How point defects in crystals that contain aluminium compare in maximum shift of a host atom and outward shift of the neighbours

Here we compare 9 point defects in crystals that contain aluminium by their maximum shift of a host atom and outward shift of the neighbours. Every value comes from an r2SCAN+D3(BJ) calculation in the unnamed plane-wave code.

```
crystal      crystal structure                                              defect  max. shift of a host atom (Å)  mean outward shift of neighbours (Å)
Y3Sc2Al3O12              Ia-3d                 Sc-on-Al antisite, cell of 80 atoms                          0.193                                   0.2
TiNbAl2Ru4                R-3m                        Al vacancy, cell of 31 atoms                          0.038                                   0.0
Al3Cu2                   P-3m1          Al vacancy (6-fold site), cell of 44 atoms                          0.079                                  −0.1
Nb3AlC2               P6_3/mmc                        Al vacancy, cell of 47 atoms                          0.082                                   0.0
AlBN2                   Pmc2_1  N vacancy (next to 2 Al and 2 B), cell of 63 atoms                          0.266                                   0.0
AlIn5N6                   P3m1           N vacancy (site 6 of 6), cell of 35 atoms                          0.165                                   0.2
Al4Ga2P3N3                P3m1          Ga vacancy (3-fold site), cell of 47 atoms                          0.339                                   0.3
Al2GaInN4                  I-4                 In-on-Ga antisite, cell of 40 atoms                          0.160                                   0.2
AlIn5As6                    Cm   Al-on-As antisite (site 1 of 6), cell of 24 atoms                          0.078                                   0.0
```

Crystals with a larger maximum shift of a host atom mostly have a larger outward shift of the neighbours as well. Compare the N vacancy in AlBN2 with the In-on-Ga antisite in Al2GaInN4. The maximum shift of a host atom is larger for the N vacancy in AlBN2, 0.266 Å against 0.160 Å, and still the outward shift of the neighbours of the N vacancy in AlBN2 is smaller: 0.0 Å against 0.2 Å. The Ga vacancy in Al4Ga2P3N3 has the largest maximum shift of a host atom in the table, 0.339 Å, while the Al vacancy in TiNbAl2Ru4 has the smallest, 0.038 Å.